**A comparison of shear modulus, basal-plane product of resistivity and mean free path and basal-plane Drude plasma energy across crystals of space group P3m1 that contain silicon**

The shear modulus, basal-plane product of resistivity and mean free path and basal-plane Drude plasma energy shown below were computed for 14 crystals of space group P3m1 that contain silicon using PBEsol in the unnamed plane-wave code.

```
crystal,shear modulus (GPa),basal-plane product of resistivity and mean free path (×10⁻¹⁶ Ω m²),basal-plane Drude plasma energy (eV)
ZrWSi,36.20,12.04,4.43
ZrNbSi,34.30,10.56,4.84
HfWSi,36.85,15.05,3.77
MoSi2C3,125.32,20.57,2.94
NbWSiC,97.73,12.40,3.77
TaNbSi,39.22,11.25,5.30
RuMoSiC,77.10,8.27,4.29
TaWSiC,119.52,11.96,3.97
TaSiN2,133.68,8.76,3.70
NbMoSiC,77.15,12.20,3.59
HfNbSi,41.73,10.47,4.81
HfMoSi,44.57,10.99,4.55
NbMoSi,45.28,8.29,6.06
TaSi2C3,100.62,22.97,2.65
```

- At one end of the range stands TaSiN2, with a shear modulus of 133.68 GPa, and at the other ZrNbSi, with 34.30 GPa.
- A higher shear modulus generally goes along with a lower basal-plane Drude plasma energy in this set.
- Not every pair follows this pattern. Although NbMoSi has a higher shear modulus than ZrWSi, 45.28 GPa versus 36.20 GPa, its basal-plane Drude plasma energy of 6.06 eV is higher than that of ZrWSi, which is 4.43 eV.